The table below lists the Poisson's ratio, Young's modulus and elastic constant C13 of 11 crystals that contain osmium, calculated with MACE-MPA-0 in MACE 0.3.16. The mean atomic mass is not a result of the calculations but follows directly from the formula.

```
crystal	Poisson's ratio	mean atomic mass (u)	Young's modulus (GPa)	C13 (GPa)
Os4GeSn3 (R3)	0.3115	148.71	199	106.88
Al2Os6C (P4/mmm)	0.3867	134.15	193	259.12
LiCuOs2O6 (R32)	0.3460	54.69	179	158.49
Li2PtOsO6 (R-3)	0.2842	49.52	178	101.95
Ba2TaOsO6 (P4/mmm)	0.3235	74.18	178	123.34
Sr2ZrOsO6 (P4/mmm)	0.3159	55.27	176	98.13
Zr2Co3Os (R-3m)	0.3551	91.58	164	150.48
HoOs2Ge2 (I4/mmm)	0.3313	138.13	153	130.96
Zr2CuOs (P4/mmm)	0.3481	109.06	141	125.57
MgOsO3 (R-3c)	0.3741	52.51	135	149.13
Sr2TiOsS6 (I4/m)	0.3429	60.57	73	60.39
```

- Of all entries, Al2Os6C has the highest Poisson's ratio (0.3867) and Li2PtOsO6 the lowest (0.2842).
- There is a tendency for the elastic constant C13 to be higher where the Poisson's ratio is higher.
- Compared with Os4GeSn3, Sr2TiOsS6 has the higher Poisson's ratio (0.3429 against 0.3115), but its elastic constant C13, 60.39 GPa, is lower than the 106.88 GPa of Os4GeSn3.
- Although the Poisson's ratio of LiCuOs2O6 (0.3460) is close to that of Sr2TiOsS6 (0.3429), their elastic constant C13 differs clearly, at 158.49 GPa and 60.39 GPa.